Data brief on crystals of space group P2/m: minimum direct gap and volume per atom

This brief covers 14 crystals of space group P2/m. The minimum direct gap and volume per atom in the table come from my r2SCAN calculations in VASP. The column for mean atomic mass is derived from each formula, not computed.

| crystal | minimum direct gap (eV) | volume per atom (Å³) | mean atomic mass (u) |
|---|---|---|---|
| Mg7ZnO8 | 4.7 | 9.299 | 22.7 |
| ScAl2InN4 | 2.3 | 10.136 | 33.7 |
| Mg4HfSnO8 | 4.3 | 11.136 | 37.3 |
| Zr3SiO8 | 3.2 | 11.606 | 35.8 |
| HfZn4SnO8 | 2.3 | 11.637 | 49.1 |
| AlInCu2O4 | 1.5 | 11.774 | 41.6 |
| Cd4SiSnO8 | 1.3 | 11.904 | 51.7 |
| YScIn2N4 | 2.5 | 12.862 | 52.4 |
| Y3Sc2InN6 | 1.0 | 13.363 | 46.3 |
| Y6ScGaN8 | 0.8 | 13.647 | 47.5 |
| Y5InN6 | 1.1 | 14.354 | 53.6 |
| BaSnF6 | 1.9 | 16.160 | 46.3 |
| Mg2ZnCd3S6 | 1.4 | 19.268 | 53.6 |
| BaCaMg4P4 | 1.7 | 23.396 | 39.9 |

Mg7ZnO8 has the largest minimum direct gap here (4.7 eV), while Y6ScGaN8 has the smallest (0.8 eV). As a rule, the volume per atom is smaller where the minimum direct gap is larger, with some exceptions. I note an exception in BaCaMg4P4 and Y3Sc2InN6. The minimum direct gap is 1.7 eV for BaCaMg4P4 and 1.0 eV for Y3Sc2InN6, and the volume per atom is 23.396 Å³ and 13.363 Å³, so the volume per atom of BaCaMg4P4 is larger. BaSnF6 compared with Cd4SiSnO8 is a further case. Its minimum direct gap is larger (1.9 eV vs. 1.3 eV), and its volume per atom is nevertheless larger (16.160 Å³ vs. 11.904 Å³).